We calculated the mean nearest-neighbour distance and density for 9 crystals that contain strontium with MACE-MPA-0 in MACE. The results are given in the table. We obtained the mean atomic mass from the formula of each crystal, not from the calculations.

<table>
<tr><th>crystal</th><th>mean nearest-neighbour distance (Å)</th><th>density (g/cm³)</th><th>mean atomic mass (u)</th></tr>
<tr><td>SrMgH4 (P4/mmm)</td><td>2.24</td><td>2.556</td><td>19</td></tr>
<tr><td>Sr3Zr2HfO9 (P-3m1)</td><td>2.25</td><td>5.829</td><td>51</td></tr>
<tr><td>Sr2ScBiO6 (R-3)</td><td>2.20</td><td>6.080</td><td>53</td></tr>
<tr><td>SrGe2PbO6 (R-3m)</td><td>2.10</td><td>7.581</td><td>54</td></tr>
<tr><td>Sr2ZrHfO6 (Pmma)</td><td>2.18</td><td>6.335</td><td>54</td></tr>
<tr><td>Sr7CaHf8O24 (Pm-3m)</td><td>2.24</td><td>7.234</td><td>62</td></tr>
<tr><td>SrAu2O4 (I4_1/a)</td><td>2.12</td><td>8.832</td><td>78</td></tr>
<tr><td>Sr4In2PN (Amm2)</td><td>2.85</td><td>4.318</td><td>78</td></tr>
<tr><td>SrCaSn (Pnma)</td><td>3.29</td><td>3.938</td><td>82</td></tr>
</table>

The highest density in the table belonged to SrAu2O4, at 8.832 g/cm³, while SrMgH4 had the lowest density, at 2.556 g/cm³. As a rule, though not without exceptions, the crystals with the larger mean nearest-neighbour distance were those with the lower density. Comparing Sr4In2PN with SrMgH4 gave a counterexample. The mean nearest-neighbour distance of Sr4In2PN, 2.85 Å, was larger than that of SrMgH4, 2.24 Å, whereas its density, 4.318 g/cm³, was higher than the 2.556 g/cm³ found for SrMgH4.